Table of density, band gap and volume per atom for crystals of space group Fmmm that contain oxygen

We calculated the density, band gap and volume per atom of 13 crystals of space group Fmmm that contain oxygen. The method was PBE. The program was VASP 6.6.1. The results are collected in the table below.

| crystal | density (g/cm³) | band gap (eV) | volume per atom (Å³) |
|---|---|---|---|
| TiTaN2O | 7.8 | 0.000 | 11.683 |
| Co2PbCO | 7.6 | 0.000 | 15.531 |
| TaAlN2O | 6.8 | 0.000 | 12.239 |
| HfSiGe2Sn4O16 | 6.6 | 1.076 | 11.306 |
| BaCo2CO | 5.4 | 0.000 | 17.325 |
| SrCo2CO | 4.9 | 0.000 | 15.833 |
| Si6GeSnO16 | 4.8 | 3.254 | 8.816 |
| Na5In3O4 | 4.0 | 0.000 | 17.922 |
| Cs3Rb3Br2O2 | 3.7 | 0.265 | 37.790 |
| HfSiO4 | 3.1 | 4.246 | 23.860 |
| SnSiO4 | 2.5 | 2.159 | 23.337 |
| ZrSiO4 | 2.1 | 4.140 | 24.232 |
| TiSiO4 | 1.8 | 3.356 | 21.466 |

There is a tendency in the table. Crystals with a larger band gap generally show a lower density. It holds for most crystals, but not necessarily for all. Be careful with this trend. For HfSiGe2Sn4O16, the band gap is 1.076 eV and the density is 6.6 g/cm³. For Na5In3O4, the band gap is 0.000 eV and the density is 4.0 g/cm³. Here the larger band gap comes with a density that is higher. Likewise, Si6GeSnO16 and Cs3Rb3Br2O2 do not fit the tendency. The band gap of Si6GeSnO16, 3.254 eV, is larger than the 0.265 eV of Cs3Rb3Br2O2. Even so, Si6GeSnO16 has the higher density. Its value is 4.8 g/cm³, while Cs3Rb3Br2O2 has 3.7 g/cm³. Take the 6 crystals that contain silicon. Their band gap averages 3.038 eV. The other crystals average 0.038 eV. Follow the band gap along TiSiO4 3.356 eV, ZrSiO4 4.140 eV, HfSiO4 4.246 eV. It increases each time the changing element moves one row down its group.